Computed density and volume per atom for crystals of space group P-3m1

The density and volume per atom shown here for 13 crystals of space group P-3m1 come from MACE-MPA-0 calculations run in MACE 0.3.16. Unlike the other columns, the mean atomic mass is simply worked out from each formula. Whether every one of these crystals can be made is not something these calculations show. A few exist only on paper.

```json
[
  {"crystal": "SrSi2Pb2", "density (g/cm³)": 6.45, "volume per atom (Å³)": 28.74, "mean atomic mass (u)": 112},
  {"crystal": "SrSi2Sn2", "density (g/cm³)": 4.74, "volume per atom (Å³)": 26.72, "mean atomic mass (u)": 76},
  {"crystal": "GaIn2SbAs2", "density (g/cm³)": 6.67, "volume per atom (Å³)": 23.70, "mean atomic mass (u)": 95},
  {"crystal": "Al3AsP2", "density (g/cm³)": 3.57, "volume per atom (Å³)": 16.88, "mean atomic mass (u)": 36},
  {"crystal": "Ni3AuSn2", "density (g/cm³)": 11.14, "volume per atom (Å³)": 15.16, "mean atomic mass (u)": 102},
  {"crystal": "W2MoO9", "density (g/cm³)": 5.86, "volume per atom (Å³)": 14.35, "mean atomic mass (u)": 51},
  {"crystal": "Li2GaBiO4", "density (g/cm³)": 5.23, "volume per atom (Å³)": 14.16, "mean atomic mass (u)": 45},
  {"crystal": "Al3Ni2", "density (g/cm³)": 4.76, "volume per atom (Å³)": 13.85, "mean atomic mass (u)": 40},
  {"crystal": "Ti8Mo4CN3", "density (g/cm³)": 6.46, "volume per atom (Å³)": 13.20, "mean atomic mass (u)": 51},
  {"crystal": "Sr3Ti2SnO9", "density (g/cm³)": 5.40, "volume per atom (Å³)": 12.74, "mean atomic mass (u)": 41},
  {"crystal": "GdSc2InO6", "density (g/cm³)": 6.11, "volume per atom (Å³)": 12.45, "mean atomic mass (u)": 46},
  {"crystal": "Ti2AlGa3O9", "density (g/cm³)": 4.26, "volume per atom (Å³)": 12.35, "mean atomic mass (u)": 32},
  {"crystal": "YSc5N6", "density (g/cm³)": 4.56, "volume per atom (Å³)": 12.07, "mean atomic mass (u)": 33}
]
```

The largest volume per atom in the table belongs to SrSi2Pb2, at 28.74 Å³, and the smallest volume per atom belongs to YSc5N6, at 12.07 Å³. There is a general tendency here: the volume per atom is mostly larger where the mean atomic mass is higher. Ti8Mo4CN3 and Al3AsP2 go against the trend. With 51 u against 36 u, Ti8Mo4CN3 has the higher mean atomic mass, yet its volume per atom of 13.20 Å³ is smaller than the 16.88 Å³ of Al3AsP2. The same happens with GdSc2InO6 and Al3Ni2: GdSc2InO6 has the higher mean atomic mass, 46 u versus 40 u, while its volume per atom is smaller, 12.45 Å³ versus 13.85 Å³.